# Computed ionisation energy, electron affinity and band gap of selected films that contain silicon

Calculations with PBE+D3(BJ) in GPAW supplied the ionisation energy, electron affinity and band gap shown below for 13 films that contain silicon. All structures used here had first been relaxed with PBE.

| crystal | crystal structure | film | ionisation energy (eV) | electron affinity (eV) | band gap (eV) |
|---|---|---|---|---|---|
| Si2SeO3(0001) | – | 7 Å, Se at the surface | 6.1 | 3.6 | 2.484 |
| Si2SO3(0001) | – | 7 Å, S at the surface | 6.8 | 3.9 | 2.935 |
| SiGeO4(110) | C222_1 | 10.2 Å | 8.3 | 4.4 | 3.961 |
| SiS2(110) | I-42d | 12.0 Å | 6.8 | 4.3 | 2.465 |
| Cd2Si2BiAs3(11-20) | – | 8 Å, Bi at the surface | 4.4 | 4.2 | 0.245 |
| Cd2Si2As3P(11-20) | – | 8 Å, P at the surface | 5.0 | 4.6 | 0.404 |
| CdSiAs2(11-20) | – | 8 Å, As at the surface | 4.9 | 4.5 | 0.355 |
| Cd2Si2SbAs3(11-20) | – | 8 Å, Sb at the surface | 4.7 | 4.4 | 0.259 |
| SiGeN2O(010) | Cc | 5.7 Å | 6.2 | 4.1 | 2.076 |
| SiO2(0001) | P3_221 | 9.2 Å | 8.1 | 4.3 | 3.774 |
| SiPb(11-20) | wurtzite | 8.8 Å | 4.5 | 4.1 | 0.374 |
| SiC(110) | zinc blende | 4.6 Å, H-capped | 5.2 | 2.5 | 2.718 |
| ZnSiN2(11-20) | R-3m | 8.5 Å | 5.4 | 4.1 | 1.272 |

A larger band gap generally goes with a higher ionisation energy in this table, with some exceptions. Compared with SiGeN2O(010), SiC(110) has the larger band gap (2.718 eV against 2.076 eV) and yet the lower ionisation energy (5.2 eV against 6.2 eV).

At one end of the range stands SiGeO4(110), with an ionisation energy of 8.3 eV. At the other stands Cd2Si2BiAs3(11-20), with 4.4 eV. A mean ionisation energy of 7.1 eV is found for the 5 crystals that contain oxygen, and one of 5.1 eV for the remainder.